**Crystals of space group C2/m: Young's modulus, Debye temperature and minimum optical phonon frequency**

In this section I turn to 17 crystals of space group C2/m. Their Young's modulus, Debye temperature and minimum optical phonon frequency, as listed below, come from calculations with PBEsol that I carried out in the unnamed code.

| crystal | Young's modulus (GPa) | elastic Debye temperature (K) | min. optical phonon at Γ (cm⁻¹) |
|---|---|---|---|
| SnPb3Te4 | 70.10 | 194.8 | 38 |
| Sn5PbTe6 | 73.84 | 217.6 | 33 |
| NiCuAg2Sn4 | 93.34 | 250.8 | 56 |
| TaAg5 | 124.46 | 257.1 | 71 |
| NaBiO3 | 62.45 | 265.5 | 95 |
| Sn5PbS6 | 82.28 | 273.1 | -59 |
| Sr2Sb2S3O2 | 67.20 | 282.2 | 30 |
| Y2ScAg3O6 | 92.92 | 326.1 | 33 |
| MgTa2O6 | 127.36 | 373.3 | -94 |
| TaCo5 | 274.95 | 445.5 | 136 |
| ZrHf2TiN4 | 416.22 | 595.2 | 130 |
| ScInN2 | 288.44 | 606.8 | 124 |
| MgTiO3 | 177.81 | 641.3 | 129 |
| Hf2TiNbC4 | 487.55 | 659.6 | 157 |
| HfMo2N3 | 519.22 | 660.8 | 130 |
| CrWSi4 | 437.97 | 696.9 | 191 |
| Mg2SiGeO6 | 242.91 | 724.0 | 152 |

No crystal in the table exceeds CrWSi4 in minimum optical phonon frequency (191 cm⁻¹), and none falls below MgTa2O6 (-94 cm⁻¹). A higher minimum optical phonon frequency goes, in most cases, with a higher Young's modulus. I note an exception in NaBiO3 and MgTa2O6. Although NaBiO3 has a higher minimum optical phonon frequency (95 cm⁻¹) than MgTa2O6 (-94 cm⁻¹), its Young's modulus of 62.45 GPa is lower than the 127.36 GPa found for MgTa2O6. Averaged over the 3 crystals that contain lead, the minimum optical phonon frequency is 4 cm⁻¹. For the remaining crystals the mean is 96 cm⁻¹. The minimum optical phonon frequency hardly distinguishes ZrHf2TiN4 from MgTiO3, being 130 cm⁻¹ and 129 cm⁻¹ respectively. Their Young's modulus does: 416.22 GPa for ZrHf2TiN4, 177.81 GPa for MgTiO3. Following common practice, I write imaginary phonon frequencies with a minus sign. Whenever the table contains such a value, the structure cannot be stable in this arrangement. I should add that these calculations say nothing about whether each of these crystals can actually be made. Some are known only from calculations.